Crystals of space group Immm, maximum zone-centre phonon frequency without LO shift, maximum atomic spin moment, minimum optical phonon frequency and density of states near the Fermi level

The table holds the maximum zone-centre phonon frequency without LO shift, maximum atomic spin moment, minimum optical phonon frequency and density of states near the Fermi level of 8 crystals of space group Immm. All values are my own calculations with PBEsol, run in the unnamed code.

| crystal | max. phonon at Γ, no LO shift (cm⁻¹) | max. spin moment of an atom (μB) | min. optical phonon at Γ (cm⁻¹) | DOS within 0.2 eV of the Fermi level (states/eV per atom) |
|---|---|---|---|---|
| Sr2MnO3 | 538 | 2.8 | 126 | 0.186 |
| Ti2CrN3 | 612 | 1.8 | 141 | 0.359 |
| VCo2 | 273 | 0.8 | 162 | 1.405 |
| VAu2 | 203 | 1.6 | 117 | 1.090 |
| InCoAu2Sn2 | 200 | 1.0 | 46 | 0.672 |
| Sr3Fe2O5 | 582 | 2.1 | 94 | 0.493 |
| Li2CuO2 | 615 | 0.6 | 237 | 0.092 |
| MnCu2 | 253 | 3.4 | 185 | 0.412 |

I see the density of states near the Fermi level and the maximum zone-centre phonon frequency without LO shift moving in opposite directions in most cases: a crystal with a higher density of states near the Fermi level usually has a lower maximum zone-centre phonon frequency without LO shift. VCo2 does not fit this: its density of states near the Fermi level is higher than that of InCoAu2Sn2 (1.405 states/eV per atom against 0.672 states/eV per atom), yet its maximum zone-centre phonon frequency without LO shift is higher (273 cm⁻¹ against 200 cm⁻¹). Averaged over the 3 crystals that contain oxygen, the density of states near the Fermi level is 0.257 states/eV per atom. For the rest it is 0.788 states/eV per atom.